### Table of volume per atom and density for crystals of two elements

Using the unnamed code with PBE, the volume per atom and density were calculated for 9 crystals of two elements. The table shows the results.

| crystal | structure | volume per atom (Å³) | density (g/cm³) |
|---|---|---|---|
| AsF | wurtzite | 16.9 | 4.6 |
| Ga6H | R3 | 17.0 | 5.8 |
| Si6As | P6mm | 17.6 | 3.3 |
| Si7Ge | P-43m | 20.8 | 2.7 |
| W2Ge3 | P4/mmm | 23.9 | 8.1 |
| Mg5Te2 | R3m | 26.1 | 3.4 |
| Mg4S | P6/mmm | 26.6 | 1.6 |
| Si2Br | P4_2/mmc | 33.0 | 2.3 |
| Cs4H | Pm-3m | 76.0 | 2.3 |

A higher density mostly goes with a smaller volume per atom in this table. Compare W2Ge3 with AsF. The density of W2Ge3 is higher (8.1 g/cm³ against 4.6 g/cm³), while its volume per atom is larger (23.9 Å³ against 16.9 Å³). Although W2Ge3 has the larger volume per atom, it is denser than AsF because its atoms are heavier on average, 117.11 u against 46.96 u. Density is mean atomic mass divided by volume per atom, so the heavier atoms more than make up for the extra room. A second exception involves Mg5Te2 and Si7Ge. Mg5Te2 has the higher density (3.4 g/cm³ against 2.7 g/cm³), yet its volume per atom of 26.1 Å³ is larger than the 20.8 Å³ found for Si7Ge. Density is mean atomic mass over volume per atom. So even though Mg5Te2 has more volume per atom than Si7Ge, its heavier atoms, 53.82 u on average against 33.65 u, make it the denser of the two. The density ranges from 1.6 g/cm³ for Mg4S to 8.1 g/cm³ for W2Ge3.